### Crystals of space group P3m1 that contain chlorine: calculated Young's modulus, elastic constant C12, formation energy and lattice parameter a

For 11 crystals of space group P3m1 that contain chlorine, the Young's modulus, elastic constant C12, formation energy and lattice parameter a were calculated with PET-MAD-S 1.6+D3(BJ) using UPET, and the values are given below.

```
crystal      Young's modulus (GPa)  C12 (GPa)  formation energy (eV/atom)  a (Å)
Ca2BrCl3                        26      11.56                       −2.72  4.116
Mg2BrCl3                        39      18.33                       −2.14  3.672
Cd2BrCl3                        29      21.90                       −1.37  3.868
ZnCd3Br2Cl6                     29      27.06                       −1.35  3.792
Zn2BrCl3                        35      34.49                       −1.33  3.594
Zn3CdBr2Cl6                     32      32.50                       −1.33  3.654
TiAsCl                          68      29.30                       −1.13  3.476
Zn2NCl                          82      67.64                       −0.48  3.408
Ag4I3Cl                         16      20.60                       −0.46  4.432
CuBiPCl                         41      25.80                       −0.30  3.802
CuBiSbCl                        40      23.86                       −0.22  3.982
```

Where the lattice parameter a is larger, the Young's modulus is mostly lower. Against the trend, a larger lattice parameter a is found for CuBiPCl than for Zn2BrCl3 (3.802 Å and 3.594 Å), whereas the Young's modulus of CuBiPCl is higher: 41 GPa, compared with 35 GPa.